The table lists 8 crystals that contain indium together with their formation energy and volume per atom. All values were calculated with SevenNet-0 in SevenNet.

| crystal | formation energy (eV/atom) | volume per atom (Å³) |
|---|---|---|
| AlGa2InP4 (Cm) | -0.4135 | 22.145 |
| Al3GaIn2N6 (P31m) | -0.7152 | 12.541 |
| In3SbAs2 (Cm) | -0.1845 | 31.824 |
| AlInO3 (R-3c) | -2.2148 | 10.330 |
| Ga4InN5 (R3m) | -0.3484 | 12.556 |
| GaInO3 (R32) | -1.6805 | 11.620 |
| Sc4InN5 (Immm) | -1.5204 | 11.757 |
| ScAlIn2O6 (R3) | -2.3977 | 11.627 |

The highest formation energy in the table belongs to In3SbAs2, at -0.1845 eV/atom. The lowest belongs to ScAlIn2O6, at -2.3977 eV/atom. There is a general trend between the volume per atom and the formation energy. It is not strict, but a larger volume per atom mostly means a higher formation energy. An exception to the trend: AlGa2InP4 has a larger volume per atom than Ga4InN5 (22.145 Å³ against 12.556 Å³), but a lower formation energy (-0.4135 eV/atom against -0.3484 eV/atom). The mean formation energy depends on the group. It is -2.0977 eV/atom for the 3 crystals that contain oxygen. It is -0.6364 eV/atom for those that do not. These results do not show which crystals can actually be made. Some of the crystals are known only from calculations.